We calculated the lattice parameter a, formation energy and density of 10 crystals of space group P-6m2 that contain selenium with optB88-vdW, using CP2K, and collected the results in the table. Mean atomic masses were taken from the formulas, not from the calculations.

```
crystal     a (Å)  formation energy (eV/atom)  density (g/cm³)  mean atomic mass (u)
ReWSe2S2     3.22                      -0.537              8.4                    99
TiMo3Se8     3.39                      -0.737              6.1                    81
TaW3Te2Se6   3.45                      -0.445              8.8                   122
WTeSe        3.48                      -0.253              8.9                   130
W3SnTe2Se6   3.52                      -0.186              8.0                   117
TiTeSe       3.66                      -0.862              5.5                    85
GaInSe2      3.96                      -0.548              5.0                    86
ZnPbSeS      4.09                      -0.477              5.2                    96
Zn4As2Se     4.26                      -0.203              4.6                    70
Mg4As2Se     4.54                      -0.649              2.7                    47
```

The lattice parameter a ranges from 3.22 Å for ReWSe2S2 up to 4.54 Å for Mg4As2Se. There is a clear tendency in the table. Crystals whose lattice parameter a is larger usually have a density that is lower. An exception is WTeSe: its lattice parameter a is larger than that of ReWSe2S2 (3.48 Å against 3.22 Å), yet its density is higher (8.9 g/cm³ against 8.4 g/cm³). Take the 4 crystals that contain tungsten. Their mean lattice parameter a is 3.42 Å, against 3.98 Å for the others.